Volume per atom and minimum optical phonon frequency across a set of crystals that contain magnesium

The table summarizes PBE+D3(BJ) results from VASP 6.6.1 for the volume per atom and minimum optical phonon frequency of 14 crystals that contain magnesium.

| crystal | structure | volume per atom (Å³) | min. optical phonon at Γ (cm⁻¹) |
|---|---|---|---|
| Mg2Sn | antifluorite | 25.32 | 198.3 |
| MgCdI2Br2 | Pmm2 | 35.78 | 26.6 |
| MgB2Cl8 | P-3m1 | 24.53 | -73.7 |
| MgZnO2 | Pmma | 11.31 | 72.0 |
| Mg2SbS2 | P6_3/mmc | 22.99 | -36.8 |
| MgCl2 | CdI2 type | 22.07 | 157.7 |
| MgI2 | P6_3mc | 33.55 | 18.4 |
| MgO | P4/nmm | 14.81 | -175.1 |
| Mg2Ge | antifluorite | 21.13 | 225.8 |
| MgCuO2 | P4/mmm | 10.02 | -220.1 |
| Mg2SbTe2 | P6_3/mmc | 27.18 | -39.5 |
| MgCl2 | fluorite | 20.68 | 115.3 |
| MgIn2Se4 | I-42d | 25.96 | -30.9 |
| MgSn3O4 | P4mm | 17.17 | 36.3 |

The highest minimum optical phonon frequency in the table belongs to Mg2Ge (225.8 cm⁻¹), and the lowest to MgCuO2 (-220.1 cm⁻¹). For these crystals, the volume per atom and the minimum optical phonon frequency appear to vary independently of each other. Splitting the table helps here: the 4 crystals that contain oxygen average -71.7 cm⁻¹ in minimum optical phonon frequency, the remaining ones 56.1 cm⁻¹. The phonon frequencies below follow the usual convention, with imaginary frequencies written as negative numbers. A structure with such a value is not stable in the form shown.